We report the formation energy, Young's modulus, elastic constant C44 and elastic constant C11 of 17 crystals of space group I-4m2 that contain arsenic. The values were obtained from PET-OMat-S calculations in UPET.

| crystal | formation energy (eV/atom) | Young's modulus (GPa) | C44 (GPa) | C11 (GPa) |
|---|---|---|---|---|
| AlGa2SbAs2 | -0.292 | 84.6 | 44 | 107 |
| Sc2AgAsSe2 | -0.945 | 17.9 | 8 | 63 |
| SrNiCuAs2 | -0.577 | 89.6 | 34 | 147 |
| Ga2InAs2P | -0.293 | 85.0 | 43 | 110 |
| CaCoNiAs2 | -0.614 | 105.4 | 47 | 172 |
| InB2AsP2 | 0.033 | 160.9 | 76 | 186 |
| CsFeNiAs2 | -0.350 | 54.7 | 23 | 73 |
| Ga2TlAs3 | -0.157 | 71.0 | 37 | 95 |
| Ga2BAsP2 | -0.153 | 135.8 | 62 | 169 |
| Ga3As2P | -0.354 | 100.3 | 51 | 126 |
| Al3As2N | -0.508 | 136.9 | 69 | 180 |
| In2AgAsSe2 | -0.356 | 46.0 | 23 | 74 |
| Ga7SbAs6 | -0.292 | 88.8 | 46 | 110 |
| BaCoCuAs2 | -0.503 | 71.9 | 33 | 115 |
| In5SbAs4 | -0.200 | 60.2 | 32 | 81 |
| Al2CuAsS2 | -0.668 | 93.1 | 47 | 137 |
| In5As2P3 | -0.227 | 73.7 | 38 | 99 |

The formation energy is highest for InB2AsP2 and lowest for Sc2AgAsSe2. For these crystals, knowing the elastic constant C44 says little about the formation energy.